### Densities of states near the Fermi level in crystals that contain strontium, calculated values

This entry gives densities of states near the Fermi level for 10 crystals that contain strontium. The values come from PBE calculations in ABINIT 10.8.3. Before these calculations, all structures had been relaxed with PBEsol. Mean atomic mass comes from the formula alone, not from the calculations.

```
crystal            structure  mean atomic mass (u)  DOS within 0.2 eV of the Fermi level (states/eV per atom)
BaSrSi4                 P2/m                  56.2                                                      0.270
SrTi2SnS6             P4/mmm                  49.4                                                      0.276
SrTaP2Cl                Ima2                  73.2                                                      0.183
Sr2InTlHg4              R-3m                 162.1                                                      0.482
SrCuH3      cubic perovskite                  30.8                                                      0.052
Sr2TiTaO6             P4/mmm                  50.0                                                      0.205
Sr2ZrNbO6             P4/mmm                  45.5                                                      0.203
Sr3Al2Sn2               Immm                  79.2                                                      0.311
Sr2HfNbO6             P4/mmm                  54.3                                                      0.217
SrYIr4C4                F222                  99.3                                                      0.436
```

The density of states near the Fermi level follows the mean atomic mass in most cases. A higher mean atomic mass tends to mean a higher density of states near the Fermi level. An example that breaks the trend is SrTaP2Cl, whose mean atomic mass of 73.2 u is higher than the 49.4 u of SrTi2SnS6, but whose density of states near the Fermi level of 0.183 states/eV per atom is lower than the 0.276 states/eV per atom of SrTi2SnS6.

Whether each crystal can be made is not shown by calculations like these. Some may exist only on paper.